# On the electron affinity, minimum direct gap and ionisation energy of films that contain caesium

The following table gives the calculated electron affinity, minimum direct gap and ionisation energy of 9 films that contain caesium. The calculations were carried out with HSE06@PBE in GPAW. The crystal structures had been relaxed beforehand with r2SCAN.

| crystal | crystal structure | film | electron affinity (eV) | minimum direct gap (eV) | ionisation energy (eV) |
|---|---|---|---|---|---|
| Cs2SiF6(110) | Fm-3m | 6.3 Å | 1.1 | 8.409 | 9.5 |
| CsAuBr3(100) | I4/mmm | 7.6 Å | 4.8 | 2.316 | 7.0 |
| CsKF2(110) | P4/mmm | 8.6 Å | 0.7 | 6.208 | 6.9 |
| CsCdBr3(10-10) | P6_3/mmc | 19.8 Å | 2.4 | 4.104 | 6.5 |
| CsCSN(100) | Pnma | 8.2 Å | 1.1 | 5.098 | 6.2 |
| Cs3BrCl2(11-20) | P-3m1 | 9.9 Å | 1.1 | 5.003 | 6.1 |
| CsGaS2(001) | C2/c | 11.0 Å | 2.2 | 3.823 | 6.1 |
| CsYHgSe3(110) | Cmcm | 4.1 Å | 2.6 | 2.931 | 5.4 |
| CsLuS2(11-20) | R-3m | 5.9 Å | 1.7 | 2.887 | 4.5 |

The electron affinity ranges from 0.7 eV for CsKF2(110) to 4.8 eV for CsAuBr3(100). Crystals with a larger minimum direct gap tend to have a smaller electron affinity. An exception is provided by CsCdBr3(10-10) and CsLuS2(11-20). The minimum direct gap is larger for CsCdBr3(10-10), at 4.104 eV compared with 2.887 eV, yet the electron affinity of CsCdBr3(10-10) is larger, at 2.4 eV compared with 1.7 eV.